## Oxygen vacancies in crystals that contain oxygen and their calculated maximum shift of a host atom and outward shift of the neighbours

The table below lists the maximum shift of a host atom and outward shift of the neighbours of 15 oxygen vacancies in crystals that contain oxygen, calculated with SevenNet-0 in SevenNet 0.13.0.

```
crystal    crystal structure                                                                 defect  max. shift of a host atom (Å)  mean outward shift of neighbours (Å)
Hf2VAlO8                 I-4                             O vacancy (next to 1 Al), cell of 23 atoms                          0.706                                 0.683
GeSn3O8                 C2/m                              O vacancy (site 1 of 3), cell of 35 atoms                          0.378                                 0.083
LaFeBi2O6                 R3                              O vacancy (4-fold site), cell of 29 atoms                          1.121                                 0.057
Si2GeO6                   C2                              O vacancy (site 1 of 3), cell of 35 atoms                          0.415                                −0.281
CdO              zinc blende                                            O vacancy, cell of 31 atoms                          0.170                                 0.170
ScZn3GaO6                R3m                              O vacancy (site 1 of 6), cell of 32 atoms                          0.159                                −0.158
YAuO2               P6_3/mmc  O vacancy, −1.5% biaxial strain in the (0001) plane, cell of 31 atoms                          1.005                                −0.227
HfO2                  P2_1/c                              O vacancy (3-fold site), cell of 23 atoms                          0.092                                 0.016
ZrHf2MoO8               Amm2                              O vacancy (site 4 of 6), cell of 23 atoms                          0.790                                −0.118
AlGa3O6                   Cm                              O vacancy (site 4 of 6), cell of 29 atoms                          0.418                                −0.011
ZrTi3O8                   Cm                              O vacancy (site 7 of 8), cell of 35 atoms                          0.500                                 0.175
NbVO5                     Cm                     O vacancy (next to 1 Nb and 2 V), cell of 27 atoms                          2.569                                −0.012
AlGaO3                   R32                              O vacancy (site 2 of 2), cell of 39 atoms                          0.254                                 0.024
Zn3CdO4                 P3m1                              O vacancy (site 3 of 4), cell of 31 atoms                          0.368                                −0.111
ZrHfO4                  Pmmn                              O vacancy (site 3 of 4), cell of 47 atoms                          0.375                                 0.221
```

The outward shift of the neighbours ranges from −0.281 Å for the O vacancy in Si2GeO6 to 0.683 Å for the O vacancy in Hf2VAlO8. In the present data, the maximum shift of a host atom gives no reliable indication of the outward shift of the neighbours. Separating the 3 crystals that contain aluminium from the others gives mean values of the outward shift of the neighbours of 0.232 Å and −0.015 Å, respectively.